# Notes on point defects in crystals that contain silicon: substitution energy and maximum gap near the Fermi level

Below are 11 point defects in crystals that contain silicon. For each, the substitution energy and maximum gap near the Fermi level were calculated with r2SCAN, using the unnamed code.

| crystal | crystal structure | defect | substitution energy (eV) | max. gap near the Fermi level (eV) |
|---|---|---|---|---|
| SiO2 | P3_221 | Be-doped, cell of 27 atoms | 6.6 | 5.24 |
| Mg2SiO4 | P-3m1 | B-doped, cell of 42 atoms | 4.2 | 5.11 |
| SiC | P6_3mc | As-doped, cell of 32 atoms | 3.8 | 2.42 |
| SiGeSnN4 | Pm | In-doped, cell of 28 atoms | 1.6 | 2.04 |
| SiTe2 | – | Al-doped, sheet, cell of 24 atoms | −0.4 | 1.58 |
| MgSiP2 | I-42d | Ag-doped, cell of 40 atoms | 2.3 | 1.17 |
| SiGe | P1 | Sb-doped, cell of 48 atoms | 1.1 | 0.69 |
| CdSiP2 | I-42d | Ti-doped, cell of 40 atoms | −0.2 | 0.65 |
| ScSiSe3 | – | Tl-doped, sheet, cell of 40 atoms | 2.1 | 0.61 |
| Sr3SiO | Pnma | Ge-doped, cell of 40 atoms | −0.5 | 0.60 |
| SiGe3 | P2/m | P-doped, cell of 32 atoms | 0.5 | 0.20 |

A trend is visible. Crystals with a larger maximum gap near the Fermi level mostly show a higher substitution energy. Al-doped SiTe2 is an exception. Its maximum gap near the Fermi level is larger than that of Tl-doped ScSiSe3 (1.58 eV against 0.61 eV). Yet its substitution energy, −0.4 eV, is lower than that of Tl-doped ScSiSe3, 2.1 eV.